# Young's modulus, longitudinal speed of sound and minimum direct gap of crystals that contain silver

For 10 crystals that contain silver I computed the Young's modulus, longitudinal speed of sound and minimum direct gap using PBEsol as implemented in VASP. The values are collected below.

```
crystal                    Young's modulus (GPa)  longitudinal speed of sound (km/s)  minimum direct gap (eV)
CaAg2GeO4 (I-42m)                           25.1                               4.431                     0.35
NaCo2AgO4 (C2/m)                           121.3                               5.740                     0.44
YAgTeS (Pmm2)                               74.4                               3.862                     0.53
Li2AgN (P4/mmm)                             70.7                               4.999                     0.77
Ag2ICl (P3m1)                               12.6                               2.736                     0.81
Ag2S (Cmcm)                                 26.1                               2.542                     0.97
TaAgO3 (cubic perovskite)                  241.9                               6.176                     2.15
Cs2AgAsCl6 (Fm-3m)                          34.5                               3.549                     2.24
NaAgH2O2 (P2_12_12)                         30.9                               3.115                     2.29
Rb2NaTi2AgO6 (C2)                           41.6                               4.425                     2.35
```

There is a tendency for the longitudinal speed of sound to be higher in crystals whose Young's modulus is higher, but it does not hold for every pair. Cs2AgAsCl6 does not fit this: its Young's modulus is higher than that of CaAg2GeO4 (34.5 GPa against 25.1 GPa), yet its longitudinal speed of sound is lower (3.549 km/s against 4.431 km/s). For the 5 entries that contain oxygen, the mean longitudinal speed of sound comes to 4.777 km/s, compared with 3.538 km/s for all others.